This table holds the formation energy and mean nearest-neighbour distance of 12 crystals of three elements. The numbers come from vdW-DF-C09 calculations run in SIESTA.

```
crystal   structure  formation energy (eV/atom)  mean nearest-neighbour distance (Å)
AuBiS2         Amm2                      -0.180                                 2.65
LiSbS2       P4/mmm                      -0.836                                 2.65
MnHg2Sn2       Fmmm                       0.066                                 2.61
Ag2AuCl3       Cmcm                      -0.483                                 2.59
GaIn4As5        I-4                      -0.217                                 2.57
PtWSe4         P3m1                      -0.245                                 2.54
NiRu3Si8      Pm-3m                      -0.295                                 2.36
Hf5C2N3        R-3m                      -1.823                                 2.26
SrHfO3       I4/mcm                      -3.808                                 2.18
AlInO3           Cm                      -2.346                                 1.91
Ca3V2O8        C2/m                      -3.136                                 1.85
LiH2N           I-4                      -0.671                                 1.31
```

As a rule, a larger mean nearest-neighbour distance comes with a higher formation energy. There may be exceptions. The trend is not strict. For LiSbS2 the mean nearest-neighbour distance is 2.65 Å, for PtWSe4 it is 2.54 Å. So LiSbS2 has the larger mean nearest-neighbour distance. But the formation energy of LiSbS2 (-0.836 eV/atom) is lower than that of PtWSe4 (-0.245 eV/atom).